**Calculated volume per atom and maximum zone-centre phonon frequency without LO shift for crystals of space group I4_1/amd**

This table covers 12 crystals of space group I4_1/amd. Their volume per atom and maximum zone-centre phonon frequency without LO shift were calculated in GPAW 26.7.0 at the PBEsol level.

```
crystal  volume per atom (Å³)  max. phonon at Γ, no LO shift (cm⁻¹)
AlAg                     16.3                                   268
NaReO4                   16.5                                   993
AuCl                     24.7                                   329
AgCl                     23.4                                   329
TaBO4                     8.9                                   985
LiAg                     15.7                                   374
Sb                       28.0                                   108
NbBO4                     8.8                                   976
LuNbO4                   13.8                                   890
HfO2                     14.0                                   660
Sn                       26.7                                   134
CuCl                     20.2                                   401
```

Broadly, a higher maximum zone-centre phonon frequency without LO shift goes with a smaller volume per atom in this set. NaReO4 runs against this trend: its maximum zone-centre phonon frequency without LO shift is higher than that of LuNbO4 (993 cm⁻¹ against 890 cm⁻¹), yet its volume per atom, at 16.5 Å³, is larger than the 13.8 Å³ of LuNbO4.

CuCl is another exception: its maximum zone-centre phonon frequency without LO shift of 401 cm⁻¹ is higher than the 268 cm⁻¹ of AlAg, yet its volume per atom of 20.2 Å³ is larger than the 16.3 Å³ of AlAg. The 5 crystals that contain oxygen have a mean volume per atom of 12.4 Å³, the others 22.1 Å³. The series CuCl 20.2 Å³, AgCl 23.4 Å³, AuCl 24.7 Å³ shows the volume per atom going up at each step down the group. Compare NaReO4 and NbBO4. Their maximum zone-centre phonon frequencies without LO shift are close, 993 cm⁻¹ and 976 cm⁻¹, yet their volumes per atom are 16.5 Å³ and 8.8 Å³.